Each of the 17 films with (100) faces in the table was calculated with PBEsol in the unnamed plane-wave code, and the columns give the minimum direct gap and mean nearest-neighbour distance that came out.

| crystal | crystal structure | film | minimum direct gap (eV) | mean nearest-neighbour distance (Å) |
|---|---|---|---|---|
| Na3LiAgBr2Cl3(100) | Imm2 | 4.0 Å | 3.7 | 2.537 |
| ZrO2(100) | – | 8 Å, O at the surface | 3.6 | 2.018 |
| PbClF(100) | P4/nmm | 6.1 Å | 3.5 | 2.579 |
| HfTiO4(100) | C2/m | 18.1 Å | 3.4 | 1.895 |
| SiGeO4(100) | Pmn2_1 | 5.6 Å | 2.9 | 1.716 |
| SrCaTi2O6(100) | I-42m | 10.8 Å | 2.6 | 1.972 |
| Ba2Cu2O3(100) | C2/m | 19.4 Å | 1.9 | 1.974 |
| Sr2MgB2S6(100) | C2/m | 14.5 Å | 1.5 | 2.090 |
| ThSeO(100) | P4/nmm | 10.0 Å | 1.3 | 2.543 |
| Ga3As2P(100) | Imm2 | 7.9 Å | 1.2 | 2.369 |
| In2CuAgS4(100) | I-4 | 5.6 Å | 0.9 | 2.292 |
| CdSn4Se5(100) | I4/m | 9.3 Å | 0.7 | 2.755 |
| CuBiS2(100) | Pnma | 6.2 Å | 0.7 | 2.359 |
| MgBi2O6(100) | P4_2/mnm | 9.7 Å | 0.6 | 2.057 |
| TiWO4(100) | Imm2 | 4.0 Å | 0.5 | 1.853 |
| Ag2S(100) | P4_32_12 | 4.5 Å | 0.5 | 2.457 |
| KAg2AsO4(100) | I-42m | 14.7 Å | 0.4 | 1.972 |

The largest mean nearest-neighbour distance belongs to CdSn4Se5(100) (2.755 Å), the smallest mean nearest-neighbour distance to SiGeO4(100) (1.716 Å). We looked for a trend between the mean nearest-neighbour distance and the minimum direct gap here and found none worth stating. The mean nearest-neighbour distance of Ba2Cu2O3(100) (1.974 Å) is very close to that of KAg2AsO4(100) (1.972 Å), while the minimum direct gap is clearly different: 1.9 eV for Ba2Cu2O3(100) and 0.4 eV for KAg2AsO4(100).